**Table of change in volume per atom, density of states near the Fermi level, maximum atomic spin moment and distance to the site's neighbours for point defects in crystals that contain cobalt**

This table reports calculated change in volume per atom, density of states near the Fermi level, maximum atomic spin moment and distance to the site's neighbours for 12 point defects in crystals that contain cobalt. The calculations were made with PBE in the unnamed code.

| crystal | crystal structure | defect | change in volume (%) | DOS within 0.4 eV of the Fermi level (states/eV per atom) | max. spin moment of an atom (μB) | mean distance to neighbours (Å) |
|---|---|---|---|---|---|---|
| Co5Pd2 | R-3m | 20% Ni | 0.1 | 1.2 | 1.9 | 2.55 |
| Mn3Co3Pt2 | P4mm | 25% Au | 1.4 | 1.0 | 3.6 | 2.67 |
| Fe5Co | Cmmm | 11.1% Ni | 0.0 | 0.9 | 2.5 | 2.47 |
| Fe3Co4Ni5 | Pmmm | 20% Ga | 2.0 | 0.9 | 2.7 | 2.56 |
| Fe2CoNi3Pt2 | C2/m | 12.5% Zn | 0.4 | 0.9 | 3.0 | 2.65 |
| Fe2CoPd | P4/mmm | 12.5% Cu | 0.2 | 0.8 | 2.9 | 2.58 |
| CoWP | Pnma | 25% V | -1.6 | 0.7 | 0.4 | 2.75 |
| Al7Co4Cu3 | P3m1 | 16.7% Cd | 3.3 | 0.6 | 1.2 | 2.94 |
| Co3RuSi4 | R3 | 25% Bi | 20.2 | 0.6 | 0.0 | 2.90 |
| Zr2Co6Cu6P7 | Pm | 7.14% C | -1.4 | 0.5 | 0.5 | 2.19 |
| Al2CoNi | Heusler | Fe-doped, cell of 32 atoms | 0.1 | 0.5 | 0.8 | 2.49 |
| CoPdO2 | R-3m | Cu-doped, cell of 28 atoms | 1.3 | 0.4 | 0.7 | 1.99 |

Of the crystals in the table, Co5Pd2 with 20% Ni has the highest density of states near the Fermi level (1.2 states/eV per atom) and Cu-doped CoPdO2 the lowest (0.4 states/eV per atom). As a tendency, the maximum atomic spin moment and the density of states near the Fermi level rise together: the crystals whose maximum atomic spin moment is larger are mostly those whose density of states near the Fermi level is higher. Compared with Co5Pd2 with 20% Ni, Fe2CoNi3Pt2 with 12.5% Zn has a larger maximum atomic spin moment, 3.0 μB against 1.9 μB. Its density of states near the Fermi level, however, is lower: 0.9 states/eV per atom for Fe2CoNi3Pt2 with 12.5% Zn and 1.2 states/eV per atom for Co5Pd2 with 20% Ni. Fe-doped Al2CoNi and CoWP with 25% V also depart from the tendency. Although the maximum atomic spin moment of Fe-doped Al2CoNi is larger, at 0.8 μB compared with 0.4 μB for CoWP with 25% V, its density of states near the Fermi level (0.5 states/eV per atom) is lower than that of CoWP with 25% V (0.7 states/eV per atom).